The volume per atom, minimum direct gap and effective electron mass of crystals of space group P3m1 as calculated

For 9 crystals of space group P3m1, the following table gives the volume per atom, minimum direct gap and effective electron mass. These values come from calculations with PBE+D3(BJ), carried out in VASP. Mean atomic mass is included for comparison, but it comes from the formula and not from the calculations.

\begin{tabular}{lrrrr}
\hline
crystal & volume per atom (Å³) & minimum direct gap (eV) & electron mass (mₑ) & mean atomic mass (u) \\
\hline
LaGaTe3 & 34.5 & 0.326 & 0.67 & 118 \\
Ga3InTeSe3 & 27.0 & 0.349 & 0.08 & 86 \\
GeSn3SeS7 & 22.2 & 0.740 & 0.40 & 61 \\
HfPbN2 & 19.3 & 1.089 & 0.44 & 103 \\
MgZn3Se2S2 & 21.8 & 1.775 & 0.16 & 55 \\
Al8Se7S & 24.1 & 2.099 & 0.67 & 50 \\
Mg2IBr3 & 28.1 & 3.028 & 0.29 & 69 \\
Mg2BrCl3 & 23.1 & 4.607 & 0.36 & 39 \\
CaClF & 20.1 & 5.004 & 1.30 & 32 \\
\hline
\end{tabular}

On the whole, the minimum direct gap and the mean atomic mass move in opposite directions: where the minimum direct gap is larger, the mean atomic mass is mostly lower, with some exceptions. Compare Mg2IBr3 with MgZn3Se2S2: Mg2IBr3 has the larger minimum direct gap, 3.028 eV against 1.775 eV, while its mean atomic mass of 69 u is higher than the 55 u of MgZn3Se2S2.